Each of the 20 crystals that contain platinum in the table was calculated with vdW-DF-cx in VASP 6.6.1, and the columns give the resulting formation energy, volume per atom and density.

```
crystal               formation energy (eV/atom)  volume per atom (Å³)  density (g/cm³)
Al2Pt (antifluorite)                       -0.86                17.197             8.02
NbPt2 (Immm)                               -0.74                15.638            17.10
VPt2 (Immm)                                -0.57                14.279            17.10
In2Pt (I4/mcm)                             -0.39                20.288            11.59
Pt3Te5Se (R3)                              -0.37                23.748            10.12
Ta8NiPt3 (P422)                            -0.37                16.885            17.14
Pt2W (Immm)                                -0.36                15.086            21.06
Ta8Ni3Pt (P422)                            -0.29                15.820            15.91
Fe2Ni3Pt3 (P-4m2)                          -0.15                12.690            14.28
MnNiPtRu (Pmmm)                            -0.06                12.737            13.36
Co3Ni3PtW (P-4m2)                          -0.05                11.539            13.16
PdPt (R-3m)                                -0.04                14.857            16.85
FeCo3Ni3Pt (P-4m2)                         -0.03                11.221            11.17
FePt (CsCl type)                           -0.01                13.764            15.14
MnCo3Ni3Pt (P-4m2)                          0.00                11.246            11.13
Co3Ni3CuPt (P-4m2)                          0.02                11.224            11.31
NiPtRhRu (Pmmm)                             0.08                13.238            14.36
NiPtIrRu (Pmmm)                             0.10                13.412            16.93
CoNiPtRu (Pmmm)                             0.10                12.423            13.83
NiPdPtRu (Pmmm)                             0.13                13.463            14.22
```

The volume per atom ranges from 11.221 Å³ for FeCo3Ni3Pt to 23.748 Å³ for Pt3Te5Se. The volume per atom generally runs against the formation energy: a higher formation energy mostly comes with a smaller volume per atom. NiPdPtRu has a higher formation energy than FeCo3Ni3Pt (0.13 eV/atom against -0.03 eV/atom), yet its volume per atom is larger: 13.463 Å³ against 11.221 Å³. The tendency also fails for FePt relative to Fe2Ni3Pt3: despite a higher formation energy (-0.01 eV/atom against -0.15 eV/atom), FePt shows a larger volume per atom, namely 13.764 Å³ against 12.690 Å³. A mean volume per atom of 11.531 Å³ holds for the 5 crystals that contain cobalt, and a mean of 15.540 Å³ for all others.